For 8 crystals with the cubic perovskite structure, the table gives minimum direct gaps. The values come from B3LYP calculations that I run in VASP. I relaxed the crystal structures beforehand with PBE, a different method from the one behind these values. I include the mean atomic mass for comparison, but it comes straight from the formula, not from the calculations.

```json
[
  {"crystal": "TiGeO3", "minimum direct gap (eV)": 3.683, "mean atomic mass (u)": 34},
  {"crystal": "SrTiO3", "minimum direct gap (eV)": 3.913, "mean atomic mass (u)": 37},
  {"crystal": "SrZrO3", "minimum direct gap (eV)": 5.598, "mean atomic mass (u)": 45},
  {"crystal": "GeSnO3", "minimum direct gap (eV)": 3.982, "mean atomic mass (u)": 48},
  {"crystal": "BaZrO3", "minimum direct gap (eV)": 5.299, "mean atomic mass (u)": 55},
  {"crystal": "PbTiO3", "minimum direct gap (eV)": 3.129, "mean atomic mass (u)": 61},
  {"crystal": "BaSnO3", "minimum direct gap (eV)": 2.810, "mean atomic mass (u)": 61},
  {"crystal": "HfPbO3", "minimum direct gap (eV)": 4.011, "mean atomic mass (u)": 87}
]
```

In this table, the mean atomic mass does not follow the minimum direct gap in any clear way.